Computed elastic constant C12, elastic constant C11, lattice parameter c and shear modulus for a set of crystals of space group P-3m1 that contain hydrogen

The following table gives calculated values for the elastic constant C12, elastic constant C11, lattice parameter c and shear modulus of 8 crystals of space group P-3m1 that contain hydrogen. The calculations were carried out in VASP with r2SCAN+rVV10.

```
crystal,C12 (GPa),C11 (GPa),c (Å),shear modulus (GPa)
MgH2O2,52,183.4,4.579,48
GeH,28,109.8,4.882,20
SiH,32,124.6,4.959,21
HC,43,576.5,4.569,72
NiH2O2,81,195.8,4.430,48
CaH2O2,38,114.0,4.742,26
MnH2O2,61,151.9,4.561,37
CdH2O2,61,123.4,4.551,27
```

When we compare lattice parameter c and elastic constant C12, we find that they tend to move in opposite directions: a larger lattice parameter c mostly goes with a lower elastic constant C12. The tendency does not hold for every pair. Compare MgH2O2 and HC: MgH2O2 has the larger lattice parameter c (4.579 Å against 4.569 Å), while its elastic constant C12 is higher (52 GPa against 43 GPa). Of the crystals in the table, SiH has the largest lattice parameter c, 4.959 Å, and NiH2O2 has the smallest, 4.430 Å.